### Table of band gaps for crystals of space group P3m1 that contain sulfur

I used the unnamed code with r2SCAN to calculate the band gaps of 10 crystals of space group P3m1 that contain sulfur. The table collects the results. I had relaxed the crystal structures with PBE before these calculations. No calculation was needed for the mean atomic mass, since the formula fixes it.

\begin{tabular}{lrr}
\hline
crystal & mean atomic mass (u) & band gap (eV) \\
\hline
GaCuS2 & 49.35 & 0.0 \\
Zn3TeS2 & 64.64 & 0.7 \\
Zn3CdS4 & 54.60 & 2.0 \\
ZnCuS2 & 48.26 & 0.0 \\
Cd3TeS2 & 88.16 & 0.3 \\
CdHgS2 & 94.28 & 0.5 \\
Cd4SeS3 & 78.10 & 1.2 \\
Hg3TeS2 & 132.25 & 0.0 \\
FeCuSO & 41.86 & 0.0 \\
MgZn3Se2S2 & 55.31 & 2.0 \\
\hline
\end{tabular}

Sorting the crystals by mean atomic mass does not bring their band gap into any recognisable order. In the series Zn3TeS2 0.7 eV, Cd3TeS2 0.3 eV, Hg3TeS2 0.0 eV, only one element changes, and the band gap decreases at every step. For the crystals that contain copper, 3 in all, the band gap averages 0.0 eV, while the others average 1.0 eV.